The table below lists the mean nearest-neighbour distance and maximum atomic spin moment of 10 films that contain nickel. All values were calculated with PBEsol in VASP 6.6.1.

```
crystal,crystal structure,film,mean nearest-neighbour distance (Å),max. spin moment of an atom (μB)
LiNiO2(100),C2/m,7.1 Å,1.86,0.7
Ni3Mo2Si4(111),–,"9 Å, Mo at the surface",2.31,1.4
CoNi2Cu2(110),I4/mmm,5.2 Å,2.41,1.8
CoNi2(100),C2/m,12.0 Å,2.42,1.8
FeCo2Ni3(100),C2/m,6.0 Å,2.42,2.8
Fe2Ni(110),I4/mmm,5.2 Å,2.42,2.8
Fe2NiRu(110),P4/mmm,6.3 Å,2.43,2.6
Fe3Ni(111),Cu3Au type,8.0 Å,2.45,2.6
Fe3Ni5Pt2(101),–,"10 Å, Pt at the surface",2.46,2.7
FeNi2Pd2Pt(100),C2,6.5 Å,2.54,3.1
```

Of all the crystals listed, FeNi2Pd2Pt(100) has the largest maximum atomic spin moment, at 3.1 μB. The smallest value belongs to LiNiO2(100), at 0.7 μB. Crystals with a larger maximum atomic spin moment mostly have a larger mean nearest-neighbour distance as well, though this is a tendency and not a strict rule.

Compare FeCo2Ni3(100) with Fe3Ni(111). Although FeCo2Ni3(100) has the larger maximum atomic spin moment (2.8 μB versus 2.6 μB), its mean nearest-neighbour distance of 2.42 Å is smaller than the 2.45 Å of Fe3Ni(111). Likewise, Fe2Ni(110) has a larger maximum atomic spin moment than Fe2NiRu(110) (2.8 μB and 2.6 μB), but its mean nearest-neighbour distance is smaller than that of Fe2NiRu(110): 2.42 Å for Fe2Ni(110) compared with 2.43 Å for Fe2NiRu(110). Averaged over the 6 crystals that contain iron, the maximum atomic spin moment is 2.8 μB. For the remaining crystals the mean is 1.4 μB.